## Single layers: mean nearest-neighbour distance, energy above the bulk and ionisation energy

For 7 single layers I ran rev-vdW-DF2 calculations in Quantum ESPRESSO 7.5. The table shows the resulting mean nearest-neighbour distance, energy above the bulk and ionisation energy.

<table>
<tr><th>crystal</th><th>mean nearest-neighbour distance (Å)</th><th>energy above the bulk (J/m²)</th><th>ionisation energy (eV)</th></tr>
<tr><td>MoBr2O2</td><td>2.0372</td><td>0.194</td><td>7.02</td></tr>
<tr><td>BAs</td><td>1.9461</td><td>0.283</td><td>5.09</td></tr>
<tr><td>Tl2O</td><td>2.5531</td><td>0.293</td><td>4.99</td></tr>
<tr><td>Al2Ge2S5</td><td>2.5185</td><td>0.306</td><td>5.64</td></tr>
<tr><td>WSe2</td><td>2.5421</td><td>0.346</td><td>5.39</td></tr>
<tr><td>Ge4TeSe3</td><td>2.5641</td><td>0.435</td><td>4.61</td></tr>
<tr><td>SnSe</td><td>2.7256</td><td>0.480</td><td>4.49</td></tr>
</table>

SnSe has the highest energy above the bulk in the table at 0.480 J/m², and MoBr2O2 has the lowest energy above the bulk at 0.194 J/m². As a rough trend, the entries with a higher energy above the bulk also have a larger mean nearest-neighbour distance. I'd point to BAs and MoBr2O2 as one exception. The energy above the bulk is 0.283 J/m² for BAs and 0.194 J/m² for MoBr2O2, while the mean nearest-neighbour distance is 1.9461 Å for BAs and 2.0372 Å for MoBr2O2, so the mean nearest-neighbour distance of BAs is smaller despite its higher energy above the bulk.